**Calculated density of states near the Fermi level and work function of films with (100) faces**

Calculations with vdW-DF-cx in SIESTA were carried out for 8 films with (100) faces. The resulting density of states near the Fermi level and work function are summarized in the table. Prior to these calculations, the structures were relaxed with PBE.

| crystal | crystal structure | film | DOS within 0.2 eV of the Fermi level (states/eV per atom) | work function (eV) |
|---|---|---|---|---|
| Co2NiSi6(100) | Immm | 7.6 Å | 0.545 | 4.930 |
| Pd4S(100) | P-42_1c | 10.4 Å | 0.847 | 4.757 |
| NiPd(100) | Pmmn | 6.7 Å | 1.864 | 4.349 |
| Al4RuMo(100) | Cmmm | 6.8 Å | 0.752 | 4.245 |
| TaNbTeC(100) | Imm2 | 9.6 Å | 0.501 | 4.169 |
| YFe2B2(100) | I4/mmm | 5.4 Å | 0.669 | 3.871 |
| HfWO4(100) | I-4m2 | 6.0 Å | 0.422 | 3.787 |
| In4CuAg(100) | I422 | 10.3 Å | 0.490 | 3.757 |

Crystals with a larger work function tend to have a higher density of states near the Fermi level as well. An exception to this tendency is provided by Co2NiSi6(100) and NiPd(100): Co2NiSi6(100) has the larger work function of the two (4.930 eV against 4.349 eV), yet its density of states near the Fermi level (0.545 states/eV per atom) is lower than that of NiPd(100) (1.864 states/eV per atom). The work function is largest for Co2NiSi6(100) (4.930 eV) and smallest for In4CuAg(100) (3.757 eV).